# Results for crystals of space group P4_2/mmc: volume per atom, formation energy, minimum optical phonon frequency and maximum zone-centre phonon frequency without LO shift

Below are 7 crystals of space group P4_2/mmc, each with its volume per atom, formation energy, minimum optical phonon frequency and maximum zone-centre phonon frequency without LO shift as calculated with MACE-MPA-0 in MACE.

| crystal | volume per atom (Å³) | formation energy (eV/atom) | min. optical phonon at Γ (cm⁻¹) | max. phonon at Γ, no LO shift (cm⁻¹) |
|---|---|---|---|---|
| NbNiSi | 15.3 | -0.0782 | 12.99 | 244.69 |
| PtS | 19.1 | -0.4273 | 89.86 | 393.49 |
| CuSe | 21.2 | -0.0847 | 110.44 | 217.92 |
| TaW3 | 16.8 | 0.0632 | 65.32 | 176.79 |
| PtSe | 22.2 | -0.2894 | 79.46 | 237.58 |
| PtTe | 27.2 | -0.3061 | 76.36 | 192.78 |
| CuS | 18.0 | -0.1317 | 122.45 | 303.49 |

- Crystals with a larger volume per atom mostly have a lower formation energy.
- The tendency does not hold between PtSe and PtS: the volume per atom is 22.2 Å³ for PtSe and 19.1 Å³ for PtS, but the formation energy is -0.2894 eV/atom for PtSe and -0.4273 eV/atom for PtS, so PtSe has the higher formation energy.
- The 3 crystals that contain platinum have a mean formation energy of -0.3409 eV/atom, the others a mean of -0.0578 eV/atom.
- The highest formation energy belongs to TaW3 (0.0632 eV/atom), the lowest to PtS (-0.4273 eV/atom).